For 10 crystals that contain copper we computed the density and volume per atom at the PBEsol level in GPAW 26.7.0. The results are given in the following table.

| crystal | structure | density (g/cm³) | volume per atom (Å³) |
|---|---|---|---|
| Al3CoCu2 | P4/mmm | 5.961 | 12.395 |
| AlCuSe2 | R3m | 4.776 | 21.598 |
| CuGe2 | Fmmm | 7.373 | 15.676 |
| CuPd2AsP | Pmm2 | 7.385 | 17.191 |
| ZnCu2SnSeS3 | P1 | 4.984 | 20.253 |
| Cu2IrReN6 | R-3 | 9.691 | 10.102 |
| CuGe3TeSe3 | P4/mmm | 6.398 | 20.957 |
| Co3NiCu3Hg | P-6m2 | 10.824 | 12.018 |
| LiGa2CuS4 | Ama2 | 3.672 | 19.115 |
| LiTi4CuS8 | F-43m | 3.490 | 17.619 |

As a rule of thumb for this table, the larger the volume per atom, the lower the density, although the trend is not strict. The trend does not hold for CuGe3TeSe3 and LiTi4CuS8. The volume per atom is 20.957 Å³ for CuGe3TeSe3 and 17.619 Å³ for LiTi4CuS8, while the density is 6.398 g/cm³ for CuGe3TeSe3, which is higher than the 3.490 g/cm³ of LiTi4CuS8.

Although each atom in CuGe3TeSe3 takes up more room than in LiTi4CuS8, CuGe3TeSe3 is denser, because its mean atomic mass is higher: 81 u compared with 37 u. A further exception shows up for CuPd2AsP and Al3CoCu2. With 17.191 Å³ against 12.395 Å³, CuPd2AsP has the larger volume per atom of the two, while its density (7.385 g/cm³) is higher than that of Al3CoCu2 (5.961 g/cm³). CuPd2AsP is the denser of the two even though it has the larger volume per atom. The reason is that its atoms are heavier on average, 76 u against 44 u for Al3CoCu2. Among the 3 crystals that contain selenium, the mean volume per atom comes to 20.936 Å³. The other crystals reach a mean of 14.874 Å³.